# Table of shear modulus and formation energy for crystals of space group Cm

We calculate the shear modulus and formation energy of 11 crystals of space group Cm. We use MACE-MPA-0 and run the calculations in MACE 0.3.16. The table below shows the results.

\begin{tabular}{lrr}
\hline
crystal & shear modulus (GPa) & formation energy (eV/atom) \\
\hline
In3CuAu2Sn6 & 6.6 & -0.010 \\
Zr2HfSi2GeN8 & 72.2 & -0.923 \\
AlIn4SbP4 & 27.9 & -0.247 \\
ZrHf2Ti3N6 & 130.9 & -1.759 \\
Sc4AlInN6 & 135.2 & -1.414 \\
MnCo2Ni4PtB8 & 87.5 & -0.231 \\
ZrSnPb2Se6 & 6.2 & -0.617 \\
Al4CoPd4 & 49.4 & -0.672 \\
ZrTaNb2N4 & 137.9 & -1.094 \\
Ta3SeS3 & 61.1 & -0.870 \\
Nb4AsP3 & 104.5 & -0.894 \\
\hline
\end{tabular}

As a rule, a higher formation energy comes with a lower shear modulus. The rule is a tendency, not a law. An exception is MnCo2Ni4PtB8 against Al4CoPd4: MnCo2Ni4PtB8 has the higher formation energy of the two (−0.231 eV/atom against −0.672 eV/atom), yet its shear modulus of 87.5 GPa is higher than that of Al4CoPd4 (49.4 GPa). ZrTaNb2N4 and ZrHf2Ti3N6 also break the trend. ZrTaNb2N4 has the higher formation energy, −1.094 eV/atom against −1.759 eV/atom. Yet its shear modulus is higher than that of ZrHf2Ti3N6, 137.9 GPa against 130.9 GPa.